### The mean nearest-neighbour distance and density of crystals of space group R-3m

Below, the mean nearest-neighbour distance and density of 13 crystals of space group R-3m are shown. These values were obtained from MEAM calculations in LAMMPS 22 Jul 2025. The column of mean atomic mass comes from the formula, not from the calculations.

| crystal | mean nearest-neighbour distance (Å) | mean atomic mass (u) | density (g/cm³) |
|---|---|---|---|
| TiAlN2 | 2.1064 | 25.72 | 4.565 |
| Fe2CoNi2 | 2.5004 | 57.60 | 8.432 |
| Ni2Cu3 | 2.5220 | 61.60 | 8.950 |
| NiCu4 | 2.5302 | 62.58 | 8.950 |
| CoCu3 | 2.5353 | 62.39 | 8.869 |
| TiCo | 2.5446 | 53.40 | 6.685 |
| Cu6Pt | 2.5571 | 82.34 | 10.929 |
| Cu3Pt2 | 2.5973 | 116.16 | 14.357 |
| NiPt | 2.6419 | 126.89 | 15.969 |
| CuPt | 2.6687 | 129.31 | 15.541 |
| CoPt | 2.6780 | 127.01 | 15.484 |
| Ir | 2.7123 | 192.22 | 22.535 |
| Y | 3.5769 | 88.91 | 4.434 |

Of all entries, the density of Ir is highest (22.535 g/cm³). That of Y is lowest (4.434 g/cm³). Crystals with a higher density mostly have a higher mean atomic mass as well. This is a tendency, not a strict rule.

One exception is Ni2Cu3 compared with Y: Ni2Cu3 has the higher density of the two (8.950 g/cm³ against 4.434 g/cm³), yet its mean atomic mass is lower (61.60 u against 88.91 u). In Y, the atoms are heavier on average than in Ni2Cu3. They also take up more room, with 33.29 Å³ per atom against 11.43 Å³. Because density is mean atomic mass divided by volume per atom, this larger volume makes Y the less dense of the two. If only the 5 crystals that contain platinum are taken, the mean density is 14.456 g/cm³. For the others, the mean is 9.178 g/cm³.